## Calculated distance to the site's neighbours, substitution energy and change in volume per atom across carbon-doped crystals

UPET was used to compute the distance to the site's neighbours, substitution energy and change in volume per atom of 7 carbon-doped crystals with PET-OMat-S. The table collects the results.

| crystal | crystal structure | defect | mean distance to neighbours (Å) | substitution energy (eV) | change in volume (%) |
|---|---|---|---|---|---|
| ZnAlNO | Pca2_1 | C-doped, cell of 32 atoms | 1.9424 | 4.2 | 1.155 |
| BN | zinc blende | C-doped, cell of 54 atoms | 1.5688 | 4.2 | 0.720 |
| Y2PF3 | Cmmm | C-doped, cell of 24 atoms | 2.5324 | 3.7 | -3.819 |
| SiGe7 | P-43m | C-doped, cell of 64 atoms | 2.1165 | 2.2 | -1.986 |
| AlGaAsN | Pmm2 | C-doped, cell of 32 atoms | 2.0208 | 1.8 | 0.237 |
| Si4Ge5Pb | I-4m2 | C-doped, cell of 50 atoms | 2.0063 | 1.5 | -2.847 |
| WMo3N4 | P-3m1 | C-doped, cell of 32 atoms | 2.1800 | 0.3 | 0.188 |

In most cases, the crystal with the larger distance to the site's neighbours has the smaller change in volume per atom. C-doped WMo3N4 and C-doped Si4Ge5Pb go against the trend. The distance to the site's neighbours is 2.1800 Å for C-doped WMo3N4 and 2.0063 Å for C-doped Si4Ge5Pb. But the change in volume per atom is 0.188 % for C-doped WMo3N4 and -2.847 % for C-doped Si4Ge5Pb, so it is larger for C-doped WMo3N4. The distance to the site's neighbours ranges from 1.5688 Å for C-doped BN up to 2.5324 Å for C-doped Y2PF3.